Summary of maximum zone-centre phonon frequency without LO shift and band gap for crystals that contain cadmium

Below are the maximum zone-centre phonon frequency without LO shift and band gap of 8 crystals that contain cadmium. All values were calculated with HSE06 in the unnamed plane-wave code.

```
crystal     structure  max. phonon at Γ, no LO shift (cm⁻¹)  band gap (eV)
In2CdSiO6         R-3                                 745.7           2.87
Be4CdTe5        I-4m2                                 522.2           2.48
Cd2SiO4        I4/mmm                                 788.1           2.39
CdCuAgSiS4        I-4                                 510.7           2.15
CdO          wurtzite                                 456.1           1.10
ZnCdO2         P4/mmm                                 487.6           0.91
CdSnSe2        P4/mmm                                 118.3           0.00
La2CdCu        P4/mmm                                 109.7           0.00
```

The mean band gap was 2.47 eV for the 3 crystals that contain silicon, against 0.90 eV for the rest. Where the maximum zone-centre phonon frequency without LO shift was higher, the band gap was usually larger too. One exception was Cd2SiO4: its maximum zone-centre phonon frequency without LO shift was higher than that of In2CdSiO6 (788.1 cm⁻¹ against 745.7 cm⁻¹), yet its band gap was smaller (2.39 eV against 2.87 eV).